Below are calculated values of band gap and net spin moment per atom for 9 crystals that contain oxygen. The calculations used r2SCAN in GPAW. The mean atomic mass is not a calculated result. It follows from the formula.

```
crystal,mean atomic mass (u),band gap (eV),net moment per atom (μB)
LaCrTeO6 (P-31c),46.06,2.466,0.333
TiFePbBiO6 (Imm2),61.59,1.518,0.500
VMoO5 (P4/n),32.41,0.593,0.143
Ti3VO8 (Immm),26.88,0.262,0.083
HfTiV2O8 (Cmm2),38.02,0.240,0.167
HfTi2VO8 (P-4m2),37.76,0.000,0.083
TaNb2VO8 (Cmm2),45.47,0.000,0.333
Sr2TiCrO6 (Fm-3m),37.11,0.000,0.200
HfVW2O8 (P-4m2),60.43,0.000,0.143
```

Where the mean atomic mass is higher, the net spin moment per atom is mostly larger too. Compare HfVW2O8 with Sr2TiCrO6. The mean atomic mass of HfVW2O8 is higher, at 60.43 u versus 37.11 u. Its net spin moment per atom, at 0.143 μB versus 0.200 μB, is smaller all the same. Split the table into the 6 crystals that contain vanadium and the rest. The mean net spin moment per atom is 0.159 μB for the first group and 0.344 μB for the second. The mean atomic mass hardly separates TiFePbBiO6 (61.59 u) from HfVW2O8 (60.43 u). The net spin moment per atom does, with 0.500 μB against 0.143 μB.